Bulk modulus and elastic constant C11 of crystals that contain indium

Calculated values of the bulk modulus and elastic constant C11 are reported for 19 crystals that contain indium. SevenNet 0.13.0 was used throughout, with SevenNet-l3i5+D3(BJ) as the method.

```
crystal,structure,bulk modulus (GPa),C11 (GPa)
RbInH8N4,P4/n,16,26.1
Na2InH4O4F,P4/nmm,31,50.9
GaInTe2,P-6m2,27,54.9
Zn3In2Te6,P3m1,39,58.9
InBiTeSe2,R3m,45,63.1
AlIn2Sb3,P3m1,44,64.8
GaIn5Se5S,P3m1,30,64.9
GaInSe2,R3m,29,67.8
Ga2InAs3,P6_3mc,56,90.2
In5AsP4,R3m,66,115.0
Al3In2P5,R3m,71,120.2
In2CS,R3m,76,142.3
ScInCdO4,R3m,138,198.3
GaIn4BN6,P3,148,221.0
AlIn3N4,P3m1,143,224.1
Al2GaInN4,P-42m,171,238.1
AlGaIn2O6,P-6m2,178,267.4
AlIn3O6,R3,171,306.3
Al2GaInO6,R3,200,369.8
```

A tendency for the elastic constant C11 to be higher in crystals whose bulk modulus is higher can be seen in the table. This tendency does not hold for Zn3In2Te6 and GaInSe2. Although Zn3In2Te6 has the higher bulk modulus of the two (39 GPa against 29 GPa), its elastic constant C11, 58.9 GPa, is lower than that of GaInSe2, 67.8 GPa. The mean bulk modulus amounts to 140 GPa for the 7 crystals that contain aluminium and to 58 GPa for the others.